### Films with (100) faces: density of states near the Fermi level and work function

Calculated density of states near the Fermi level and work function are tabulated for 8 films with (100) faces. Calculations were done with r2SCAN in VASP 6.6.1. Relaxation of the structures was done earlier, with LDA, a different method.

| crystal | crystal structure | film | DOS within 0.2 eV of the Fermi level (states/eV per atom) | work function (eV) |
|---|---|---|---|---|
| VO2(100) | P4_2/mnm | 6.8 Å | 0.813 | 5.60 |
| NiCu4(100) | C2/m | 10.7 Å | 0.456 | 4.64 |
| NbMoAs2(100) | Imm2 | 10.0 Å | 0.714 | 4.37 |
| InPd2As(100) | Pmn2_1 | 3.5 Å | 0.589 | 4.36 |
| TiTaAl4(100) | P2/m | 12.1 Å | 0.408 | 4.15 |
| Nb2W3Mo2(100) | C2/m | 4.9 Å | 1.230 | 3.92 |
| TiWO4(100) | I-4m2 | 3.9 Å | 0.457 | 3.81 |
| Sc2Ni2Sn(100) | P4/mbm | 3.5 Å | 0.549 | 3.23 |

Nb2W3Mo2(100) has the highest density of states near the Fermi level in the table, at 1.230 states/eV per atom. TiTaAl4(100) has the lowest, at 0.408 states/eV per atom. No consistent trend links the density of states near the Fermi level to the work function across these crystals.